Table of refractive index at 589 nm with excitons and energy of the first bright exciton for crystals of two elements

The table lists 7 crystals of two elements. For each, it gives the refractive index at 589 nm with excitons and energy of the first bright exciton. The values were calculated with G0W0+BSE in VASP. Before these calculations, the structures were relaxed with r2SCAN+D3(BJ).

```
crystal	refractive index at 589 nm, with excitons	first bright exciton (eV)
SiF4 (C2/c)	1.32	11.0
GeF4 (C2/c)	1.39	7.8
SO2 (Aea2)	1.56	4.0
SnF4 (C2/c)	1.59	5.4
CS2 (rutile)	1.86	3.6
SeO2 (Aea2)	2.00	3.3
Se2C (rutile)	2.05	3.1
```

The highest refractive index at 589 nm with excitons belonged to Se2C. It came to 2.05. The lowest belonged to SiF4, at 1.32. A higher refractive index at 589 nm with excitons generally went with a lower energy of the first bright exciton. This was a tendency, not a strict rule. SnF4 went against this. Its refractive index at 589 nm with excitons was higher than that of SO2 (1.59 against 1.56). Yet its energy of the first bright exciton was higher: 5.4 eV against 4.0 eV.